Below are 20 crystals that contain aluminium with their elastic constant C11 and shear modulus, each calculated with r2SCAN using VASP.

```
crystal             C11 (GPa)  shear modulus (GPa)
AlBPN (P3m1)           393.69                  127
AlRu (CsCl type)       350.41                  118
AlGaRu2 (Heusler)      341.97                  113
AlCuO2 (R-3m)          323.81                   90
AlF3 (R-3c)            122.88                   71
AlNi (R-3m)            253.86                   70
YAl3 (Cu3Au type)      171.11                   69
AlBAs2 (P-4m2)         193.69                   68
AlIn3N4 (P3m1)         239.43                   65
Al2GaP3 (I-4m2)        171.22                   52
SrAlSiH (P3m1)         151.10                   45
Al3SbP2 (P3m1)         139.91                   43
YAl (CsCl type)         87.22                   39
Al2InAs3 (P3m1)        127.22                   39
Al2SbAs (P-4m2)        122.12                   38
AlSb (Pa-3)            101.61                   37
AlCuSe2 (I-42d)         97.18                   31
AlGaInSb3 (P6_3mc)      91.33                   28
BaAlPb (P-6m2)          74.23                   24
Rb2KAlF6 (Fm-3m)        98.90                   22
```

The shear modulus spans from 22 GPa for Rb2KAlF6 to 127 GPa for AlBPN. There is a tendency for the shear modulus and the elastic constant C11 to rise together, so a higher shear modulus usually comes with a higher elastic constant C11. The trend does not hold for AlF3 and Al2GaP3. With 71 GPa against 52 GPa, AlF3 has the higher shear modulus, and still its elastic constant C11, at 122.88 GPa, is lower than that of Al2GaP3, at 171.22 GPa. A similar shear modulus does not mean a similar elastic constant C11. For AlF3 and AlNi the shear modulus is 71 GPa and 70 GPa, but the elastic constant C11 is 122.88 GPa and 253.86 GPa. The mean shear modulus is 36 GPa for the 4 crystals that contain antimony and 65 GPa for all others.